Computed net spin moments per atom for a set of crystals that contain iron

We start with 14 crystals that contain iron. Their net spin moments per atom were calculated with PBE in VASP, and the table shows the results. Before these calculations, the structures had been relaxed with another method, PBEsol. Unlike the other columns, the mean atomic mass needs no calculation of this kind, since it is fixed by the formula.

```
crystal,structure,mean atomic mass (u),net moment per atom (μB)
Sr3Fe2CuO6,P4/mmm,44.51,0.502
AlFeCo2,P4/mmm,50.17,1.201
FePd2Pt,F-43m,115.94,0.989
FeAs,NiAs type,65.38,0.441
Mn2FeCo,P4/mmm,56.16,1.748
Fe2Co3Pt3,P-4m2,109.22,1.484
Fe3Ni3C2,C2,45.95,0.762
AlFeCo2,Cmcm,50.17,1.238
Fe2O3,R-3c,31.94,0.399
FeF2,P4_2/mnm,31.28,0.000
AlFe3AuB7,Pm,38.93,0.000
MnFe2Si,Heusler,48.68,0.749
TiFeO3,R3c,30.34,0.800
FeF3,R-3c,28.21,0.000
```

Crystals with a larger net spin moment per atom tend to have a higher mean atomic mass as well, although the trend is not strict. One exception is worth pointing out: TiFeO3 has a larger net spin moment per atom than FeAs (0.800 μB against 0.441 μB), but its mean atomic mass is lower, 30.34 u compared with 65.38 u. We see a further exception when Mn2FeCo is compared with FePd2Pt. Here Mn2FeCo has the larger net spin moment per atom, 1.748 μB against 0.989 μB for FePd2Pt. Its mean atomic mass, however, is lower: 56.16 u for Mn2FeCo and 115.94 u for FePd2Pt. It helps to split the table in two. Of the crystals, 4 contain cobalt, and their mean net spin moment per atom is 1.418 μB, whereas the other crystals have a mean of 0.464 μB.